**Volume per atom and density of states near the Fermi level of crystals that contain titanium**

The table lists 9 crystals that contain titanium with their volume per atom and density of states near the Fermi level. All values were calculated with PBE in Quantum ESPRESSO.

```
crystal,volume per atom (Å³),DOS within 0.2 eV of the Fermi level (states/eV per atom)
Hf2Ti3C5 (R-3m),11.166,0.2
TiCu (P4/nmm),14.405,0.6
ScTiN2 (Pmmn),10.420,0.3
TiCo (R-3m),13.553,1.1
Hf2Ti2CN (Pm),14.429,0.6
TiAl2 (Cmcm),16.218,0.7
Ti4AlCN4 (R3m),9.567,0.3
Ti5W3 (Im-3m),16.225,1.7
TiPbN2 (R-3m),13.226,0.2
```

TiAl2 and Ti5W3 have nearly the same volume per atom: 16.218 Å³ and 16.225 Å³. Their density of states near the Fermi level differs clearly, 0.7 states/eV per atom against 1.7 states/eV per atom. The table shows a trend. When the volume per atom is larger, the density of states near the Fermi level is mostly higher too. Compare Hf2Ti3C5 and Ti4AlCN4: volume per atom 11.166 Å³ and 9.567 Å³, density of states near the Fermi level 0.2 states/eV per atom and 0.3 states/eV per atom. Here the crystal with the larger volume per atom has the lower density of states near the Fermi level, against the trend. The mean density of states near the Fermi level is 0.3 states/eV per atom for the 4 crystals that contain nitrogen, and 0.9 states/eV per atom for the rest.